Calculations with r2SCAN, performed in VASP, provide the formation energy and mean nearest-neighbour distance of 10 crystals of two elements, which are shown in the table.

```
crystal            formation energy (eV/atom)  mean nearest-neighbour distance (Å)
Th5Bi3 (P6_3/mcm)                      −0.520                                 3.25
InSn3 (I-42d)                           0.086                                 3.03
ScPt (CsCl type)                       −1.318                                 2.85
Al2Ga (Cmcm)                            0.065                                 2.80
Ta5W3 (Cmm2)                           −0.028                                 2.76
LiAu (NiAs type)                       −0.419                                 2.66
Al5Ni (P4/mmm)                         −0.219                                 2.64
GeS (zinc blende)                       0.161                                 2.62
Si5C7 (P1)                              0.740                                 1.73
CsN3 (I4/mcm)                           1.024                                 1.73
```

- A larger mean nearest-neighbour distance usually goes together with a lower formation energy in this table.
- The comparison of InSn3 with LiAu runs against this pattern. Although InSn3 has a larger mean nearest-neighbour distance (3.03 Å versus 2.66 Å), its formation energy of 0.086 eV/atom is higher than that of LiAu (−0.419 eV/atom).
- The crystals ScPt and Al2Ga have nearly the same mean nearest-neighbour distance (2.85 Å and 2.80 Å), but clearly different values of formation energy (−1.318 eV/atom and 0.065 eV/atom).